For 7 films with (110) faces I calculated band gap and ionisation energy with PBE+D3. The runs were done in PySCF 2.15.1, and the results are in the table. Before these calculations, all crystal structures were relaxed with PBEsol.

```
crystal,crystal structure,film,band gap (eV),ionisation energy (eV)
In2SbAs(110),–,"9 Å, Sb at the surface",0.7,4.4
In2SbP(110),–,"8 Å, Sb at the surface",0.5,4.2
InAs(110),–,"9 Å, As at the surface",0.9,4.9
InP(110),–,"8 Å, P at the surface",1.3,5.3
GaP(110),zinc blende,7.7 Å,1.2,5.4
RbBr(110),CsCl type,17.3 Å,3.8,5.3
LiCl(110),rock salt,7.2 Å,5.2,6.9
```

Of all entries, LiCl(110) has the largest band gap, at 5.2 eV. In2SbP(110) has the smallest, at 0.5 eV. As a rule, ionisation energy and band gap go up together here: a higher ionisation energy mostly comes with a larger band gap. GaP(110) goes against this: its ionisation energy is higher than that of RbBr(110) (5.4 eV against 5.3 eV), yet its band gap is smaller (1.2 eV against 3.8 eV). The ionisation energy of GaP(110) (5.4 eV) is close to that of RbBr(110) (5.3 eV). Their band gap values, 1.2 eV and 3.8 eV, are not. 4 of the crystals contain indium. Their mean band gap is 0.8 eV, compared with 3.4 eV for the rest.